This entry covers 8 films that contain selenium. Their minimum direct gap, ionisation energy and electron affinity come from optB88-vdW calculations run in VASP. Each crystal structure had first been relaxed with PBEsol, and these calculations build on that.

| crystal | crystal structure | film | minimum direct gap (eV) | ionisation energy (eV) | electron affinity (eV) |
|---|---|---|---|---|---|
| Pb2SeS(110) | P4/mmm | 12.0 Å | 0.973 | 4.60 | 3.63 |
| Os3Te2Se4(001) | – | 9 Å, Te at the surface | 0.270 | 4.78 | 4.55 |
| GeSnTeSe(010) | R3m | 4.2 Å | 0.890 | 4.89 | 4.09 |
| Ge5Te2Se2S(010) | Cm | 8.0 Å | 0.787 | 4.99 | 4.28 |
| OsSe2(001) | – | 9 Å, Se at the surface | 0.282 | 5.01 | 4.73 |
| MgPbSeS(11-20) | R3m | 4.0 Å | 2.694 | 5.51 | 3.04 |
| CdSe(10-10) | wurtzite | 18.7 Å | 0.892 | 5.86 | 4.97 |
| K2SeBr2O5(11-20) | – | 12 Å, Se at the surface | 2.279 | 6.04 | 3.78 |

The largest minimum direct gap belongs to MgPbSeS(11-20), and the smallest to Os3Te2Se4(001). As a rule, the electron affinity goes down as the minimum direct gap goes up, though not in every case. It does not hold for CdSe(10-10) and Os3Te2Se4(001). Here the crystal with the larger minimum direct gap, CdSe(10-10) (0.892 eV against 0.270 eV), is also the one whose electron affinity is larger (4.97 eV against 4.55 eV). Take GeSnTeSe(010) and CdSe(10-10): their minimum direct gap hardly differs (0.890 eV versus 0.892 eV), yet their electron affinity is 4.09 eV and 4.97 eV. For the 3 crystals that contain tellurium, the mean minimum direct gap is 0.649 eV, while the other crystals average 1.424 eV.